## Electron affinity and ionisation energy of films with (100) faces, calculated values

I calculated the electron affinity and ionisation energy of 9 films with (100) faces with PBEsol in SIESTA. The results are in the table. Before these calculations, the structures were relaxed with r2SCAN, a different method.

```
crystal        crystal structure             film  electron affinity (eV)  ionisation energy (eV)
GeO2(100)                 rutile            4.4 Å                    5.85                    8.50
HfNbNO3(100)                P2_1            5.0 Å                    4.52                    6.79
ZrSeO(100)                P4/nmm            3.6 Å                    4.47                    5.72
Sc2GeTe4(100)              I-4m2            5.8 Å                    4.17                    4.92
ZrO2(100)                 Pca2_1            5.3 Å                    3.53                    7.20
Si2Ge3Sn(100)             Pmn2_1  6.1 Å, H-capped                    3.12                    4.61
YSc4N5(100)                 C2/m            9.3 Å                    2.96                    3.56
Sc2O3(100)                  C2/m           22.5 Å                    2.76                    6.45
LaBC(100)                   I4mm            9.9 Å                    1.70                    2.11
```

- On the whole, the ionisation energy is higher where the electron affinity is larger.
- Compare ZrSeO(100) with ZrO2(100): electron affinity 4.47 eV against 3.53 eV, ionisation energy 5.72 eV against 7.20 eV. The electron affinity of ZrSeO(100) is larger, and still its ionisation energy is lower.
- The electron affinity ranges from 1.70 eV for LaBC(100) to 5.85 eV for GeO2(100).
- Of the crystals, 5 contain oxygen. Their mean electron affinity is 4.23 eV, that of the others 2.99 eV.